On the elastic constant C11, linear thermal expansion coefficient at 300 K and Young's modulus of crystals of space group I-4m2 that contain arsenic

For 10 crystals of space group I-4m2 that contain arsenic, the elastic constant C11, linear thermal expansion coefficient at 300 K and Young's modulus were calculated with PBEsol using VASP, and the results are gathered in the following table.

```
crystal     C11 (GPa)  linear thermal expansion at 300 K (×10⁻⁶/K)  Young's modulus (GPa)
B3AsN2          561.6                                         3.36                 515.11
Al3As2P         140.9                                         3.57                 105.43
Al2GaAsP2       150.8                                         3.88                 114.72
AlIn2AsP2       122.5                                         4.15                  86.41
Ga2BSbAs2       130.7                                         4.56                 107.02
AlIn2Sb2As       87.9                                         4.77                  63.97
GaIn2AsP2       119.9                                         4.96                  88.13
In3SbAs2         87.3                                         5.22                  60.83
GaIn2SbAs2       92.3                                         5.72                  67.03
Ga3Sb2As        104.0                                         6.60                  82.57
```

Of all the crystals listed, Ga3Sb2As shows the largest linear thermal expansion coefficient at 300 K (6.60 ×10⁻⁶/K), while the smallest linear thermal expansion coefficient at 300 K belongs to B3AsN2 (3.36 ×10⁻⁶/K). On the whole, crystals with a higher elastic constant C11 tend to have a smaller linear thermal expansion coefficient at 300 K, although the tendency is not without exceptions. The comparison between Ga3Sb2As and AlIn2Sb2As does not fit this picture. The elastic constant C11 of Ga3Sb2As is 104.0 GPa, higher than the 87.9 GPa of AlIn2Sb2As, but the linear thermal expansion coefficient at 300 K of Ga3Sb2As is larger, at 6.60 ×10⁻⁶/K compared with 4.77 ×10⁻⁶/K. Taken as a group, the 5 crystals that contain antimony show a mean linear thermal expansion coefficient at 300 K of 5.37 ×10⁻⁶/K, compared with 3.98 ×10⁻⁶/K for the others.